**Data on density and volume per atom for crystals that contain lutetium**

Listed below are 11 crystals that contain lutetium with their density and volume per atom, as obtained from PET-OMAD-S calculations in UPET. Mean atomic masses are taken from the formulas, not from the calculations.

```
crystal        structure  density (g/cm³)  mean atomic mass (u)  volume per atom (Å³)
Lu2ZrB6             R-3m             8.94                    56                10.441
LuTaO4             P-4m2            10.48                    70                11.088
LuPtBi            P4/nmm            12.73                   193                25.169
LuCu5              F-43m            10.02                    82                13.605
LuCuSn            P6_3mc             9.86                   119                20.049
LuPtBi      half-Heusler            13.44                   193                23.846
LuScAu2Sn2         P-4m2            10.31                   142                22.846
LuInPt             P-62m            13.21                   162                20.323
LiLu2AgS4             Pm             5.88                    74                20.923
LuAl6Cu6            Immm             6.57                    55                13.963
LuNbO4             P-4m2             8.26                    55                11.120
```

Lu2ZrB6 has the smallest volume per atom in the table, at 10.441 Å³. The largest volume per atom, 25.169 Å³, is found for LuPtBi (P4/nmm). Crystals with a higher mean atomic mass tend to have a larger volume per atom.

Against the trend, LuTaO4, although its mean atomic mass (70 u) is higher than that of LuAl6Cu6 (55 u), has a volume per atom of 11.088 Å³, which is smaller than the 13.963 Å³ of LuAl6Cu6. A further exception is LuCuSn: its mean atomic mass is higher than that of LiLu2AgS4 (119 u against 74 u), yet its volume per atom is smaller (20.049 Å³ against 20.923 Å³). The 3 crystals that contain platinum have a mean volume per atom of 23.113 Å³, the remaining ones a mean of 15.504 Å³.